Calculated values only: mean nearest-neighbour distance, work function and band gap of 11 films that contain zinc, obtained with VASP at the PBEsol level.

```
crystal	crystal structure	film	mean nearest-neighbour distance (Å)	work function (eV)	band gap (eV)
YZnPt(110)	I4mm	7.5 Å	2.721	3.63	0.00
ZnCu6(11-20)	R-3m	5.1 Å	2.450	4.47	0.00
ZnCdPt2(110)	P4/mmm	8.2 Å	2.644	4.65	0.00
NaZnSb(100)	P4/nmm	6.6 Å	2.807	3.52	0.00
Mg15Zn2Ag3(0001)	–	12 Å, Zn at the surface	2.975	3.93	0.00
ZnAl2(10-10)	CdI2 type	9.7 Å	2.688	4.17	0.00
ZnCuO2(110)	Pmma	3.9 Å	1.927	5.20	0.00
MnZn(110)	CsCl type	12.5 Å	2.548	4.76	0.00
ZnInNiBi(11-20)	P3m1	4.3 Å	2.510	4.20	0.00
K2Na3Zn5Sb5(100)	–	11 Å, K at the surface	2.853	2.85	0.00
TiZn(110)	CsCl type	11.0 Å	2.682	4.40	0.00
```

Between ZnCuO2(110) (1.927 Å) and Mg15Zn2Ag3(0001) (2.975 Å) lies the whole spread of mean nearest-neighbour distance in this table. A larger work function tends to come with a smaller mean nearest-neighbour distance in this set. ZnCdPt2(110) and ZnInNiBi(11-20) go against this: ZnCdPt2(110) has the larger work function (4.65 eV against 4.20 eV), yet its mean nearest-neighbour distance is larger, 2.644 Å against 2.510 Å.